The table below has 11 crystals of space group Immm in it. The columns are density, mean nearest-neighbour distance, shear modulus and Poisson's ratio. None of it is measured. It all comes from MACE-MPA-0 runs in MACE 0.3.16.

```
crystal    density (g/cm³)  mean nearest-neighbour distance (Å)  shear modulus (GPa)  Poisson's ratio
Ba2Sn3                 5.8                                 3.28                   13            0.306
Y3SbP2                 5.0                                 2.84                   51            0.233
Sr3Cu2O5               5.4                                 2.16                   57            0.265
Th2ZnN3               10.6                                 2.21                   74            0.281
Hf2GeSnO8              7.8                                 1.99                   94            0.283
CoNi5Pt2              12.5                                 2.58                   96            0.308
Co4Rh                  9.5                                 2.45                  106            0.284
TaNbAl2O8              5.9                                 1.96                  106            0.274
LuAl2N3                7.4                                 2.07                  128            0.264
Ti3CN2                 5.3                                 2.12                  206            0.209
ZrVB4                  5.6                                 1.99                  207            0.160
```

For the Poisson's ratio, the two ends are CoNi5Pt2 at 0.308 and ZrVB4 at 0.160. Put the density next to the Poisson's ratio. Mostly, when one goes up, so does the other. Here's an exception. The density of Th2ZnN3, 10.6 g/cm³, is higher than the 5.8 g/cm³ of Ba2Sn3. Even so, the Poisson's ratio of Th2ZnN3 is lower: 0.281, where Ba2Sn3 has 0.306. Here's another one. ZrVB4 has the higher density, 5.6 g/cm³ against 5.0 g/cm³ for Y3SbP2. But its Poisson's ratio is lower: 0.160 against 0.233.